# Screening of films that contain oxygen: minimum direct gap and ionisation energy

Calculations with PBE in GPAW 26.7.0 provided the minimum direct gap and ionisation energy of 11 films that contain oxygen, which are presented in the following table.

| crystal | crystal structure | film | minimum direct gap (eV) | ionisation energy (eV) |
|---|---|---|---|---|
| SnO2(001) | Pa-3 | 7.8 Å | 0.71 | 7.22 |
| TaVO5(010) | P2_1/m | 7.5 Å | 1.79 | 6.66 |
| HfSnO4(110) | I4_1/amd | 9.6 Å | 1.88 | 7.15 |
| GeO2(001) | Pbcn | 7.3 Å | 2.04 | 7.33 |
| SrO(001) | rock salt | 15.6 Å | 2.45 | 3.59 |
| CaV2O6(110) | C2/m | 10.4 Å | 2.52 | 7.28 |
| MgSiO3(001) | C2/m | 22.2 Å | 2.75 | 6.04 |
| MgO(11-20) | P6_3/mmc | 8.8 Å | 3.03 | 5.29 |
| TaBiO4(110) | I4_1/amd | 10.6 Å | 3.06 | 7.35 |
| ScAsO4(110) | I4_1/amd | 9.7 Å | 3.21 | 7.86 |
| ZrSiO4(100) | I-4m2 | 7.5 Å | 3.42 | 5.80 |

For the crystals listed, ionisation energy and minimum direct gap appear to be unrelated, at least in any clear way. With a minimum direct gap of 3.42 eV, ZrSiO4(100) stands at the top of the set. SnO2(001) stands at the bottom, with 0.71 eV. SnO2(001) and TaBiO4(110) have nearly the same ionisation energy (7.22 eV and 7.35 eV), yet their minimum direct gap values differ clearly, at 0.71 eV against 3.06 eV.